For 16 point defects in crystals that contain sulfur we calculated maximum gap near the Fermi level and defect formation energy with PBEsol, using Quantum ESPRESSO, and collected the results in the table.

| crystal | crystal structure | defect | max. gap near the Fermi level (eV) | defect formation energy (eV) |
|---|---|---|---|---|
| CdS | zinc blende | H interstitial, cell of 33 atoms | 0.966 | 1.6 |
| Cd2HgS3 | I-4m2 | S-on-Hg antisite, +1% biaxial strain in the (001) plane, cell of 30 atoms | 0.567 | 2.2 |
| Be5SO4 | R3m | Be vacancy (site 1 of 5), cell of 39 atoms | 1.378 | 3.7 |
| Mg2Zn4Te3S3 | P3m1 | S-on-Te antisite (site 2 of 3), cell of 36 atoms | 0.733 | -0.9 |
| Cd2SeS | R3m | S interstitial, cell of 29 atoms | 0.645 | 1.3 |
| Cd5HgS6 | P3m1 | Hg-on-Cd antisite (site 3 of 5), cell of 36 atoms | 0.487 | 0.9 |
| Zn4SeS3 | P3m1 | Se vacancy, cell of 31 atoms | 1.322 | 3.3 |
| Li2AlInS4 | I-4 | Li vacancy (site 2 of 2), cell of 31 atoms | 2.705 | 3.9 |
| Zn3TeSeS | P3m1 | Te-on-S antisite, cell of 24 atoms | 0.511 | 0.8 |
| WSeS | – | S vacancy, sheet, cell of 35 atoms | 1.332 | 3.3 |
| SnSeS | – | Sn vacancy (next to 4 S and 2 Se), sheet, cell of 26 atoms | 1.300 | 3.3 |
| W4S3O5 | – | S vacancy (site 1 of 2), sheet, cell of 35 atoms | 0.856 | 2.6 |
| Pb5TeS4 | I4/m | Pb vacancy (next to 4 S and 2 Te), cell of 29 atoms | 0.544 | 1.8 |
| Mg3Zn5S8 | Pm | S vacancy (site 6 of 8), cell of 31 atoms | 1.473 | 3.9 |
| Li3BS3 | Pnma | S vacancy (site 2 of 2), cell of 27 atoms | 1.370 | 3.9 |
| Ag3AsS3 | R3c | Ag vacancy, cell of 27 atoms | 1.028 | 0.2 |

In most pairs, the crystal with the higher defect formation energy also has the larger maximum gap near the Fermi level. An exception appears with the S-on-Hg antisite in Cd2HgS3 (defect formation energy 2.2 eV, maximum gap near the Fermi level 0.567 eV) and the Ag vacancy in Ag3AsS3 (defect formation energy 0.2 eV, maximum gap near the Fermi level 1.028 eV): the crystal with the higher defect formation energy, the S-on-Hg antisite in Cd2HgS3, has the smaller maximum gap near the Fermi level. Here the defects carry no charge, and their energies refer to exchange of atoms with the pure elements.